## Crystals of space group Imma compared by formation energy, Young's modulus and Poisson's ratio

Calculations with PET-OMat-S, run in UPET 0.3.1, supplied the formation energy, Young's modulus and Poisson's ratio of the 9 crystals of space group Imma collected in the table below.

| crystal | formation energy (eV/atom) | Young's modulus (GPa) | Poisson's ratio |
|---|---|---|---|
| KPbBi | −0.262 | 13.40 | 0.4051 |
| LuCoRh | −0.551 | 125.68 | 0.3408 |
| MgFePd | −0.185 | 116.01 | 0.3098 |
| Fe2RuSn3 | −0.019 | 131.82 | 0.2787 |
| Li2ZrTi | 0.102 | 40.89 | 0.2697 |
| NbVC2 | −0.435 | 435.25 | 0.2444 |
| ZnGeH6 | 0.291 | 43.79 | 0.2300 |
| ZnSiH6 | 0.166 | 40.47 | 0.2282 |
| ZnSnH6 | 0.306 | 43.59 | 0.1918 |

There is a general trend linking the two properties. Crystals whose Poisson's ratio is higher mostly have a formation energy that is lower. The comparison between MgFePd and NbVC2 breaks the pattern. The Poisson's ratio is 0.3098 for MgFePd and 0.2444 for NbVC2, but the formation energy of MgFePd, −0.185 eV/atom, is higher than the −0.435 eV/atom found for NbVC2. LuCoRh has the lowest formation energy in the table (−0.551 eV/atom), and ZnSnH6 the highest (0.306 eV/atom). Averaged over the 3 crystals that contain hydrogen, the formation energy comes to 0.254 eV/atom. The remaining crystals average −0.225 eV/atom. Going down the group for one element while the rest stays fixed pushes the formation energy upwards without interruption: ZnSiH6 0.166 eV/atom, ZnGeH6 0.291 eV/atom, ZnSnH6 0.306 eV/atom.